**A comparison of minimum direct gap, electron affinity and ionisation energy across films with (11-20) faces**

The table below collects the minimum direct gap, electron affinity and ionisation energy of 7 films with (11-20) faces, all of which were calculated with revPBE in GPAW. The calculations start from crystal structures that had already been relaxed with LDA.

<table>
<tr><th>crystal</th><th>crystal structure</th><th>film</th><th>minimum direct gap (eV)</th><th>electron affinity (eV)</th><th>ionisation energy (eV)</th></tr>
<tr><td>ZnCdSe2(11-20)</td><td>R3m</td><td>8.1 Å</td><td>1.8</td><td>3.761</td><td>5.59</td></tr>
<tr><td>AlGaPN(11-20)</td><td>P3m1</td><td>8.6 Å</td><td>1.4</td><td>3.455</td><td>4.81</td></tr>
<tr><td>Al2BiAs(11-20)</td><td>R3m</td><td>4.2 Å</td><td>1.7</td><td>3.442</td><td>5.00</td></tr>
<tr><td>CdHgSeS(11-20)</td><td>P3m1</td><td>4.2 Å</td><td>2.1</td><td>3.414</td><td>5.52</td></tr>
<tr><td>Si3GeSnC3(11-20)</td><td>P3m1</td><td>8.3 Å</td><td>0.2</td><td>4.063</td><td>4.23</td></tr>
<tr><td>LiTaO3(11-20)</td><td>R3c</td><td>10.2 Å</td><td>3.4</td><td>3.377</td><td>6.77</td></tr>
<tr><td>BeGeAs2(11-20)</td><td>R3m</td><td>7.6 Å</td><td>0.7</td><td>4.469</td><td>4.75</td></tr>
</table>

On the whole, crystals with a larger minimum direct gap also tend to have a higher ionisation energy, although the tendency is not without exceptions. An exception can be seen in CdHgSeS(11-20) compared with ZnCdSe2(11-20), since CdHgSeS(11-20) has a larger minimum direct gap (2.1 eV as opposed to 1.8 eV) but a lower ionisation energy (5.52 eV as opposed to 5.59 eV). Within this set, LiTaO3(11-20) has the largest minimum direct gap, at 3.4 eV, whereas Si3GeSnC3(11-20) has the smallest minimum direct gap, at 0.2 eV.